For 13 crystals that contain tungsten, we calculated the density and density of states near the Fermi level with r2SCAN, using the unnamed plane-wave code. The results are collected in the table below. The column for the mean atomic mass is derived from the formula rather than from the calculations.

| crystal | structure | mean atomic mass (u) | density (g/cm³) | DOS within 0.2 eV of the Fermi level (states/eV per atom) |
|---|---|---|---|---|
| TiVWSi6 | P2 | 50 | 6.28 | 0.374 |
| VW2Si6 | Fmmm | 65 | 8.23 | 0.296 |
| HfWO4 | Cmmm | 71 | 9.88 | 0.726 |
| WSi2 | Fddd | 80 | 9.95 | 0.255 |
| ZrW2MoN2 | Amm2 | 97 | 12.22 | 0.562 |
| AlWMo2 | P4_2/mmc | 101 | 11.00 | 0.425 |
| Nb7W | I4/mmm | 104 | 9.79 | 1.232 |
| TiW | Cmmm | 116 | 12.02 | 1.313 |
| HfPdWSi | Pmmm | 124 | 13.04 | 0.514 |
| WMo | Cmmm | 140 | 14.72 | 0.492 |
| NbW8 | I4/mmm | 174 | 17.91 | 0.383 |
| RhIrW6 | Pm-3 | 175 | 18.75 | 0.946 |
| Ta3W2 | Fmmm | 182 | 17.72 | 0.843 |

The highest density in the table belongs to RhIrW6 (18.75 g/cm³), and the lowest to TiVWSi6 (6.28 g/cm³). As a rule, though not without exceptions, the crystals with the higher densities also show the higher mean atomic masses. An example that departs from the trend is WSi2. Its density of 9.95 g/cm³ lies above the 9.79 g/cm³ of Nb7W, yet its mean atomic mass is lower: 80 u against 104 u. The 4 crystals that contain silicon have a mean density of 9.38 g/cm³, the others one of 13.78 g/cm³.